Band gaps of crystals that contain sodium

The values below are calculated, not measured. They give the band gaps of 10 crystals that contain sodium, from PBE runs in VASP. The atomic positions and cells had been relaxed with r2SCAN before these runs. The calculations do not give the mean atomic mass. We obtain it from the formula.

```
crystal    structure  mean atomic mass (u)  band gap (eV)
NaNO2           Imm2                    17            2.4
NaMgAlS3        C2/c                    28            2.2
NaCoO2          R-3m                    28            1.0
NaZnF3          Pnma                    29            3.9
Na3YCl6       P2_1/c                    37            5.2
Na3YCl6          R-3                    37            5.3
Na3YCl6        Fm-3m                    37            3.9
BaNa2S2        P-3m1                    49            3.0
NaMgAlSe3       C2/c                    52            1.3
NaBiO2          R-3m                    66            1.0
```

In this table, the band gap and the mean atomic mass show no clear relation. The band gap averages 4.8 eV over the 3 crystals that contain chlorine. Over the other crystals it averages 2.1 eV. The band gaps here come from PBE. They are usually smaller than measured ones.